### Calculated band gaps for crystals of space group R3c that contain oxygen

The table lists 14 crystals of space group R3c that contain oxygen with their band gaps. We calculated these values with PBEsol, using FLEUR MaX-R8.1. All structures had been relaxed with PBE before these calculations. The mean atomic mass follows from the composition. It is not an output of the calculations.

```
crystal  band gap (eV)  mean atomic mass (u)
ScAlO3             4.7                  24.0
LiTaO3             3.7                  47.2
AlGaO3             3.6                  28.9
ScGaO3             3.5                  32.5
LiNbO3             3.5                  29.6
MgTiO3             3.4                  24.0
HfZnO3             3.3                  58.4
AlBiO3             2.8                  56.8
ScInO3             2.6                  41.6
ZrMnO3             1.5                  38.8
MgPbO3             0.9                  55.9
BiFeO3             0.0                  62.6
RuBiO3             0.0                  71.6
MnSnO3             0.0                  44.3
```

In most cases, the crystals with a higher mean atomic mass have a smaller band gap. The trend does not hold for LiTaO3 and MgTiO3. LiTaO3 has a mean atomic mass of 47.2 u, which is higher than the 24.0 u of MgTiO3. Its band gap of 3.7 eV is still larger than the 3.4 eV of MgTiO3. Along the series ScAlO3 4.7 eV, ScGaO3 3.5 eV, ScInO3 2.6 eV, one element moves down its group. The band gap falls at each step.

Calculations with PBEsol typically underestimate band gaps relative to measurement.